For 15 crystals of space group C222 that contain oxygen, the lattice parameter b, density, volume per atom and lattice parameter c were calculated with PBE using Quantum ESPRESSO 7.5, and the results are given in the following table.

```
crystal      b (Å)  density (g/cm³)  volume per atom (Å³)  c (Å)
ZrSi3O8     9.1416              4.1                10.173   5.19
Ti3VO8      9.5982              3.9                11.492   5.36
Si2CO6      8.1793              2.6                11.823   5.28
HfTiGe2O8  10.0009              5.8                11.960   5.36
Ti3WO8      9.6667              5.2                12.065   5.47
Ti3TaO8     9.7135              5.2                12.129   5.48
ZrTi3O8    10.0141              4.0                12.398   5.45
Zr2HfTiO8  10.5041              5.4                13.714   5.60
Si2GeO6     9.0961              2.8                14.852   5.69
TiSi2O6     9.4869              2.3                15.981   5.85
HfSi2O6     9.9164              3.5                17.311   6.03
TiSn2O6    10.2725              3.1                22.334   6.52
Hf2GeO6    10.1546              4.3                22.413   6.55
Zr2GeO6    10.1764              2.9                22.674   6.58
HfNb2O6    10.6777              3.5                23.924   6.97
```

No crystal in the table exceeded HfNb2O6 in lattice parameter c (6.97 Å), and none fell below ZrSi3O8 (5.19 Å). The table showed a tendency for the volume per atom to be larger in crystals where the lattice parameter c was larger. This tendency did not hold for Ti3VO8 and Si2CO6. Although Ti3VO8 had the larger lattice parameter c (5.36 Å against 5.28 Å), its volume per atom of 11.492 Å³ was smaller than the 11.823 Å³ of Si2CO6.